# Gap between filled and empty levels and maximum atomic spin moment of point defects in crystals that contain fluorine

Below are gap between filled and empty levels and maximum atomic spin moment for 10 point defects in crystals that contain fluorine. The values were computed with LDA, using CP2K. All crystal structures come from a prior relaxation with PBE.

```
crystal,crystal structure,defect,gap between filled and empty levels (eV),max. spin moment of an atom (μB)
InOF,Fddd,"Zn-doped, cell of 24 atoms",0.000,0.179
ZrZnF6,Fm-3m,"F interstitial, cell of 33 atoms",0.606,0.473
RbBiF6,R-3,"F interstitial, +2% biaxial strain in the (0001) plane, cell of 25 atoms",1.011,0.494
Ca2NF,R-3m,"Ca vacancy, cell of 27 atoms",0.186,0.547
AlF3,Cmcm,"Sn-doped, cell of 24 atoms",0.267,0.821
PbClF,P6_3/mmc,12.5% O,0.162,0.854
InHF2,P4/mmm,12.5% O,0.000,0.908
NaBiBr2F2,P4mm,"Br-on-Na antisite, +2% biaxial strain in the (001) plane, cell of 24 atoms",0.290,1.029
GaF3,R-3c,"V-doped, cell of 32 atoms",0.091,1.996
RbMnF3,cubic perovskite,"H interstitial, cell of 31 atoms",1.055,4.784
```

No clear connection between maximum atomic spin moment and gap between filled and empty levels is apparent here.